Calculated density and density of states near the Fermi level for crystals of space group Cmcm

What follows is a table of 16 crystals of space group Cmcm. The density and density of states near the Fermi level in it were calculated at the LDA level with SIESTA.

| crystal | density (g/cm³) | DOS within 0.2 eV of the Fermi level (states/eV per atom) |
|---|---|---|
| ZrGe2 | 7.44 | 0.254 |
| TaB | 14.64 | 0.202 |
| CaSi | 2.54 | 0.467 |
| ZrPt | 13.01 | 0.413 |
| VGa | 7.46 | 0.549 |
| HfB | 12.72 | 0.576 |
| ZrSi2 | 5.07 | 0.211 |
| Ti3Sn | 6.43 | 0.918 |
| MnSnH3 | 6.63 | 0.295 |
| TiB | 4.78 | 0.525 |
| TiAl2 | 3.66 | 0.708 |
| CaSn | 4.66 | 0.475 |
| Al2Cu | 4.71 | 0.333 |
| Ge2Te | 5.59 | 0.147 |
| CaGe | 4.04 | 0.430 |
| ZrGa2 | 7.30 | 0.592 |

The highest density of states near the Fermi level in the table belongs to Ti3Sn (0.918 states/eV per atom). The lowest belongs to Ge2Te (0.147 states/eV per atom). Sorting by density doesn't put the density of states near the Fermi level values in any recognisable order for this table. ZrGe2 and ZrGa2 have nearly the same density (7.44 g/cm³ and 7.30 g/cm³), but their density of states near the Fermi level differs clearly: 0.254 states/eV per atom against 0.592 states/eV per atom.

LDA usually gives volumes slightly smaller than measured, and so densities slightly too high.